The maximum shift of a host atom and outward shift of the neighbours of point defects in crystals that contain arsenic

The entries of the following table give the maximum shift of a host atom and outward shift of the neighbours of 13 point defects in crystals that contain arsenic, as computed with PBEsol in GPAW.

| crystal | crystal structure | defect | max. shift of a host atom (Å) | mean outward shift of neighbours (Å) |
|---|---|---|---|---|
| Al2AsP | P3m1 | P-on-Al antisite (next to 3 As and 1 P), cell of 36 atoms | 0.04 | 0.026 |
| Ca2AsCl | P3m1 | Cl vacancy, +1.5% biaxial strain in the (0001) plane, cell of 35 atoms | 0.07 | 0.024 |
| AlGa4As5 | R3m | Al-on-Ga antisite (site 3 of 4), cell of 40 atoms | 0.01 | -0.005 |
| AlGaInAs3 | Cm | Al-on-Ga antisite (site 2 of 2), cell of 24 atoms | 0.01 | -0.007 |
| LiMgAs | half-Heusler | Mg-on-Li antisite, cell of 24 atoms | 0.06 | -0.007 |
| AlInAsP | Pm | P vacancy (site 1 of 3), cell of 23 atoms | 0.78 | -0.083 |
| AlGa3In2As6 | P3m1 | Ga-on-In antisite (site 1 of 2), cell of 36 atoms | 0.14 | -0.124 |
| Al4AsP3 | Pm | Al vacancy (site 8 of 8), cell of 31 atoms | 0.37 | -0.141 |
| In2AsP | Pm | As vacancy (site 3 of 3), cell of 23 atoms | 0.26 | -0.198 |
| In4AsP3 | R3m | In vacancy (site 3 of 4), +1% biaxial strain in the (0001) plane, cell of 31 atoms | 0.52 | -0.229 |
| Ga6SbAs5 | P3m1 | Ga vacancy (site 2 of 6), cell of 35 atoms | 0.34 | -0.271 |
| Al2SbAs | P-4m2 | As vacancy, cell of 31 atoms | 0.53 | -0.337 |
| Ga2InAs3 | Pmm2 | Ga vacancy (site 2 of 3), cell of 23 atoms | 0.52 | -0.348 |

Among all entries, the largest outward shift of the neighbours is found for the P-on-Al antisite in Al2AsP and the smallest outward shift of the neighbours for the Ga vacancy in Ga2InAs3, with values of 0.026 Å and -0.348 Å respectively. The outward shift of the neighbours and the maximum shift of a host atom broadly move in opposite directions. Where the outward shift of the neighbours is larger, the maximum shift of a host atom is usually smaller. Comparing the P vacancy in AlInAsP with the Ga vacancy in Ga6SbAs5 shows a departure from the tendency: the P vacancy in AlInAsP has the larger outward shift of the neighbours (-0.083 Å versus -0.271 Å) but the larger maximum shift of a host atom (0.78 Å versus 0.34 Å).